**Crystals that contain oxygen: density, mean nearest-neighbour distance and band gap**

Listed here are 14 crystals that contain oxygen together with their density, mean nearest-neighbour distance and band gap. The calculations used PBE as implemented in CP2K 2026.2. The mean atomic mass is not a calculated result. It follows from the formula.

| crystal | structure | density (g/cm³) | mean atomic mass (u) | mean nearest-neighbour distance (Å) | band gap (eV) |
|---|---|---|---|---|---|
| TiGeO4 | Pmn2_1 | 4.962 | 30.7 | 1.924 | 1.478 |
| MgSc2O4 | I4/mmm | 3.765 | 25.5 | 1.892 | 2.469 |
| LaYAl2O6 | R32 | 5.797 | 37.8 | 2.005 | 4.648 |
| Ca2HfGeO6 | P4/mmm | 5.718 | 42.7 | 2.084 | 1.901 |
| Ta2O5 | Pmm2 | 8.388 | 63.1 | 1.934 | 1.953 |
| Hf2S3O | P2_1 | 6.874 | 78.2 | 2.282 | 1.343 |
| TiCO4 | F-43m | 2.055 | 20.6 | 1.456 | 3.412 |
| Ti2CO | R-3m | 5.086 | 30.9 | 2.130 | 0.000 |
| AlBiO3 | cubic perovskite | 8.579 | 56.8 | 2.059 | 1.555 |
| ZrHf2SiO8 | Pmm2 | 7.698 | 50.4 | 1.982 | 1.635 |
| BaNb3O6 | R3m | 6.625 | 51.2 | 2.143 | 0.000 |
| KScCuO3 | Imm2 | 4.210 | 32.6 | 2.011 | 0.000 |
| Ba3Ge2B6O16 | P-1 | 4.315 | 32.5 | 1.618 | 4.037 |
| Y2VGaO7 | Cm | 4.171 | 37.3 | 1.864 | 2.850 |

The density is highest for AlBiO3 and lowest for TiCO4, at 8.579 g/cm³ and 2.055 g/cm³ respectively. Crystals with a higher density mostly have a higher mean atomic mass as well. Compare TiGeO4 with Y2VGaO7. TiGeO4 has the higher density, 4.962 g/cm³ against 4.171 g/cm³, and still its mean atomic mass of 30.7 u is lower than the 37.3 u of Y2VGaO7. Although the atoms of Y2VGaO7 are heavier than those of TiGeO4, each takes up 14.9 Å³ against 10.3 Å³. Since density is mean atomic mass divided by volume per atom, this larger volume makes Y2VGaO7 the less dense crystal. Ti2CO and KScCuO3 are another exception. Ti2CO has the higher density (5.086 g/cm³ against 4.210 g/cm³), yet its mean atomic mass is lower, at 30.9 u compared with 32.6 u. KScCuO3 is the less dense of the two even with heavier atoms. The reason is the room they take, 12.9 Å³ per atom compared with 10.1 Å³ for Ti2CO, because density is mass per atom over volume per atom. For the 3 entries that contain titanium, the mean density comes to 4.034 g/cm³, while the rest come to 6.013 g/cm³.